Here we look at 8 films with (10-10) faces. For each one, the work function, density of states near the Fermi level and net spin moment per atom were computed with PBE, using GPAW 26.7.0, and the results are collected in the table.

| crystal | crystal structure | film | work function (eV) | DOS within 0.2 eV of the Fermi level (states/eV per atom) | net moment per atom (μB) |
|---|---|---|---|---|---|
| Fe4Ni3Ru2(10-10) | – | 10 Å, Ru at the surface | 4.7 | 1.25 | 1.5 |
| NbMnAs2(10-10) | P-3m1 | 9.3 Å | 4.7 | 0.75 | 0.9 |
| FeGe(10-10) | P6/mmm | 11.5 Å | 4.5 | 0.83 | 0.8 |
| CrGeTe2(10-10) | P-3m1 | 14.4 Å | 4.3 | 0.33 | 1.0 |
| Mn3Zn3Te4S2(10-10) | – | 11 Å, S at the surface | 5.2 | 0.45 | 1.1 |
| MnSb(10-10) | NiAs type | 7.1 Å | 4.7 | 0.60 | 1.7 |
| NbMnP2(10-10) | P-3m1 | 5.7 Å | 4.9 | 0.65 | 0.8 |
| CrSb(10-10) | NiAs type | 7.0 Å | 4.8 | 0.43 | 1.5 |

The work function and the net spin moment per atom do not follow each other in any clear way across these crystals. For work function, the table runs from 4.3 eV for CrGeTe2(10-10) up to 5.2 eV for Mn3Zn3Te4S2(10-10).